Calculated elastic constant C11, transverse speed of sound and shear modulus of crystals of two elements

The table lists the elastic constant C11, transverse speed of sound and shear modulus of 14 crystals of two elements, calculated with MACE-MPA-0 in MACE.

| crystal | structure | C11 (GPa) | transverse speed of sound (km/s) | shear modulus (GPa) |
|---|---|---|---|---|
| CaGa5 | F-43m | 57.81 | 1.19 | 7.48 |
| NiAs2 | fluorite | 168.11 | 1.75 | 20.71 |
| GaPt7 | Fm-3m | 290.56 | 1.78 | 60.74 |
| AlPd8 | I4/mmm | 236.45 | 2.07 | 45.70 |
| ZrCo2 | cubic Laves | 215.37 | 2.31 | 44.36 |
| Ta3Pt | Pm-3n | 493.56 | 2.42 | 105.15 |
| FePd3 | Cu3Au type | 237.53 | 2.76 | 80.30 |
| Si3Sn | R-3m | 120.40 | 2.94 | 30.63 |
| Al3Fe4 | I4/mmm | 164.12 | 3.37 | 64.92 |
| Mn2Al | I4/mmm | 249.49 | 3.62 | 84.86 |
| SiO2 | I-42d | 89.43 | 3.78 | 30.12 |
| Sc3S2 | R-3m | 148.13 | 3.82 | 49.54 |
| SiO2 | P4_12_12 | 55.40 | 4.33 | 40.33 |
| HfB2 | P6/mmm | 546.47 | 4.54 | 228.39 |

The elastic constant C11 mostly rises with the shear modulus: a higher shear modulus tends to mean a higher elastic constant C11. Against this tendency, Al3Fe4 has a higher shear modulus than AlPd8 (64.92 GPa against 45.70 GPa) and yet a lower elastic constant C11 (164.12 GPa against 236.45 GPa). One more counterexample is given by SiO2 (P4_12_12) and NiAs2. The shear modulus of SiO2 (P4_12_12), 40.33 GPa, is higher than the 20.71 GPa of NiAs2, yet the elastic constant C11 of SiO2 (P4_12_12), 55.40 GPa, is lower than the 168.11 GPa of NiAs2. The highest shear modulus in the table belongs to HfB2, 228.39 GPa, the lowest to CaGa5, 7.48 GPa.